The table gives maximum atomic spin moment and surface energy for 7 films with (001) faces, calculated with PBE in FLEUR MaX-R8.1.

```
crystal      crystal structure    film  max. spin moment of an atom (μB)  surface energy (J/m²)
CrTe(001)            rock salt  11.4 Å                             3.841                   0.31
NaGdO2(001)           I4_1/amd  10.6 Å                             6.880                   0.62
Mn2As(001)              P4/nmm   6.3 Å                             3.253                   1.12
VO2(001)              P4_2/mnm   7.1 Å                             0.836                   1.22
Ni(001)                    fcc  19.3 Å                             0.763                   2.25
Co(001)                    fcc   5.3 Å                             1.919                   2.57
Fe(001)                    bcc  12.7 Å                             2.959                   2.57
```

The maximum atomic spin moment ranges from 0.763 μB for Ni(001) to 6.880 μB for NaGdO2(001). As a rule, though with exceptions, a crystal with a larger maximum atomic spin moment here has a lower surface energy. Not every pair follows the tendency. Fe(001) has a larger maximum atomic spin moment than VO2(001) (2.959 μB and 0.836 μB), but its surface energy is higher (2.57 J/m² and 1.22 J/m²).